Here I collect 14 crystals of three elements and give their effective electron mass and formation energy, each calculated with PBEsol using VASP 6.6.1.

| crystal | structure | electron mass (mₑ) | formation energy (eV/atom) |
|---|---|---|---|
| ScGaO3 | Cm | 0.4 | −2.7168 |
| HfPbO3 | I4/m | 0.4 | −2.5803 |
| La2SeO6 | C2/c | 0.7 | −2.4605 |
| Si2GeO6 | C222 | 0.5 | −2.4596 |
| SrSnO2 | P2_1/c | 0.7 | −2.1224 |
| MgZn2O3 | Imm2 | 0.2 | −1.8899 |
| Sc2AlN3 | Cm | 0.6 | −1.6736 |
| CsRb3I4 | Pm-3m | 0.3 | −1.6496 |
| Ge2CO6 | C222 | 0.5 | −1.3427 |
| RbLiS2 | P3m1 | 0.7 | −0.7560 |
| Zn4TeS3 | P-4m2 | 0.1 | −0.6673 |
| RbTlTe | Pnma | 0.6 | −0.6133 |
| ZnHgS2 | Pmn2_1 | 0.1 | −0.4709 |
| Sc2H2C | I-4m2 | 2.0 | −0.2397 |

- Of all the crystals here, Sc2H2C has the highest formation energy (−0.2397 eV/atom), while ScGaO3 has the lowest (−2.7168 eV/atom).
- Knowing the formation energy of a crystal in this table tells me little about its effective electron mass.
- Averaged over the 7 crystals that contain oxygen, the formation energy is −2.2246 eV/atom, compared with −0.8672 eV/atom for the remaining crystals.